Values of minimum direct gaps for 6 crystals that contain magnesium follow. They were calculated with GLLB-SC in GPAW 26.7.0. All calculations used structures relaxed earlier with r2SCAN. The formula alone gives the mean atomic mass. It is not a calculated result.

```
crystal      structure  mean atomic mass (u)  minimum direct gap (eV)
MgZn2Te3            Cm                  89.6                      2.1
MgZn5Te6          Pmm2                  93.1                      2.2
Mg2Zn2Te3Se       Fmm2                  80.1                      2.6
MgZnCd2S4         P3m1                  55.3                      2.9
MgCdSeS           P3m1                  61.9                      3.2
MgH2              Pnma                   8.8                      5.8
```

Crystals with a larger minimum direct gap mostly have a lower mean atomic mass. Compared with MgZn2Te3, MgZn5Te6 has the larger minimum direct gap (2.2 eV against 2.1 eV), yet its mean atomic mass of 93.1 u is higher than the 89.6 u of MgZn2Te3. The largest minimum direct gap belongs to MgH2, at 5.8 eV. The smallest minimum direct gap belongs to MgZn2Te3, at 2.1 eV. For the 3 crystals that contain tellurium, the minimum direct gap averages 2.3 eV. The remaining crystals average 4.0 eV.